# Calculated band gaps for crystals that contain indium

Here we list band gaps for 12 crystals that contain indium. The calculations used PBE and were run in FLEUR MaX-R8.1. The structures used here come from an earlier relaxation with r2SCAN. The column for mean atomic mass is taken from the formula. No calculation was needed for it.

```
crystal,mean atomic mass (u),band gap (eV)
In5Bi3 (I4/mcm),150,0.000
Ga3InSb4 (P-43m),101,0.000
InCuAg2 (P3m1),99,0.000
InBr (Cmcm),97,1.039
InAlSb2 (Amm2),96,0.000
InCdS2Br (C2/m),74,1.443
AlInAs2 (Pmn2_1),73,0.629
AlIn2P3 (P3m1),58,1.188
YGa3InN5 (Imm2),48,0.777
AlIn3O6 (R-3),47,1.779
Zn2Ga3InO8 (R-3m),42,2.079
Sc3Zn2InO8 (R-3m),36,2.958
```

As a rule of thumb, a higher mean atomic mass comes with a smaller band gap in this table. Some crystals do not follow it. InCdS2Br is an exception. Its mean atomic mass is higher than that of YGa3InN5 (74 u against 48 u). Yet its band gap is larger: 1.443 eV against 0.777 eV. Of the crystals listed, 3 contain oxygen. On average their band gap is 2.272 eV. The other crystals average 0.564 eV. Measured band gaps are usually larger than those calculated with PBE.